Calculated band gaps for crystals of space group I-42m that contain oxygen

9 crystals of space group I-42m that contain oxygen were calculated with SCAN in VASP 6.6.1. The table gives their band gaps. Geometry relaxation was done separately, with PBEsol. The mean atomic mass is not a calculated result. It follows from the formula.

```
crystal    mean atomic mass (u)  band gap (eV)
Li3NbO8                   20.14           3.07
LaScAl2O6                 33.38           3.54
LaTiAl2O6                 33.67           0.57
K3TaO8                    35.52           3.85
BaHfAl2O6                 46.58           3.79
Rb3TaO8                   47.11           3.86
NaLaSn2O6                 49.53           2.64
Cs3TaO8                   58.97           3.88
ZrHf3O8                   62.89           4.97
```

A larger band gap tends to go with a higher mean atomic mass in this set. The trend breaks for K3TaO8 and NaLaSn2O6. Although the band gap of K3TaO8 is larger, at 3.85 eV against 2.64 eV, its mean atomic mass of 35.52 u is lower than the 49.53 u of NaLaSn2O6. The band gap barely differs between K3TaO8 (3.85 eV) and Cs3TaO8 (3.88 eV). The mean atomic mass does: 35.52 u against 58.97 u. Band gap down the group, one element varied: K3TaO8 3.85 eV, Rb3TaO8 3.86 eV, Cs3TaO8 3.88 eV. Each step is an increase.